Films with (001) faces that contain boron and their calculated net spin moment per atom and density of states near the Fermi level

Calculated values of the net spin moment per atom and density of states near the Fermi level are reported for 11 films with (001) faces that contain boron. VASP 6.6.1 was used throughout, with PBEsol as the method.

```
crystal	crystal structure	film	net moment per atom (μB)	DOS within 0.2 eV of the Fermi level (states/eV per atom)
FeCoMoB4(001)	–	12 Å, Co at the surface	0.05	0.566
FeOsMoB4(001)	–	12 Å, Os at the surface	0.08	0.477
FeB4(001)	Pnnm	6.0 Å	0.10	0.285
MnCoMoB4(001)	–	12 Å, Mn at the surface	0.14	0.417
Mg2MnB6(001)	C2/m	12.3 Å	0.26	0.334
Fe2MoB4(001)	Immm	6.2 Å	0.45	0.579
Al2Fe5B3(001)	–	7 Å, Al at the surface	0.60	0.672
Fe3CoB4(001)	–	8 Å, Co at the surface	0.65	0.710
MnB(001)	Pnma	8.1 Å	0.77	0.662
Fe4B3(001)	C2/c	7.4 Å	0.88	0.702
MnFe3B4(001)	–	8 Å, Mn at the surface	0.89	0.655
```

The highest density of states near the Fermi level in the table is found for Fe3CoB4(001) (0.710 states/eV per atom), and the lowest for FeB4(001) (0.285 states/eV per atom). In most cases, the density of states near the Fermi level is higher where the net spin moment per atom is larger. A deviation is observed for Mg2MnB6(001) compared with FeCoMoB4(001). Its net spin moment per atom is larger (0.26 μB against 0.05 μB), but its density of states near the Fermi level (0.334 states/eV per atom) is lower than that of FeCoMoB4(001) (0.566 states/eV per atom). A further exception is found for MnFe3B4(001) and Fe3CoB4(001). Although the net spin moment per atom of MnFe3B4(001) is larger (0.89 μB against 0.65 μB), its density of states near the Fermi level is lower (0.655 states/eV per atom against 0.710 states/eV per atom).